The table below lists the volume per atom and degree of spin polarisation near the Fermi level of 11 crystals that contain silver. All values were calculated with PBE in VASP 6.6.1.

```
crystal      structure  volume per atom (Å³)  degree of spin polarisation (%)
Co2Cu3AgSn2       Amm2                 14.71                             32.3
CoAgAu2Sn4        P2/m                 21.77                             13.4
LiV2AgO4          P2/m                 11.89                             98.6
Al2AgPtRu2        P4mm                 14.80                             11.2
Co2NiAg         I4/mmm                 12.62                             76.7
AlCo2Ag          P-6m2                 13.35                             52.1
FeAg2O2           R-3m                 12.46                             82.5
Co5Cu2Ag            Pm                 12.07                             71.6
Mn2GaAg4Si        R-3m                 16.43                             15.3
CoCu2Ag           P2/m                 13.27                             63.2
Co2AgIr           P3m1                 13.69                             16.7
```

In the degree of spin polarisation near the Fermi level column, the top value is found for LiV2AgO4 and the bottom value for Al2AgPtRu2, 98.6 % and 11.2 % respectively. As a rule, where the volume per atom is larger, the degree of spin polarisation near the Fermi level is lower. Compare Co2Cu3AgSn2 with Co2AgIr: although Co2Cu3AgSn2 has the larger volume per atom, 14.71 Å³ as opposed to 13.69 Å³, its degree of spin polarisation near the Fermi level (32.3 %) is higher than that of Co2AgIr (16.7 %).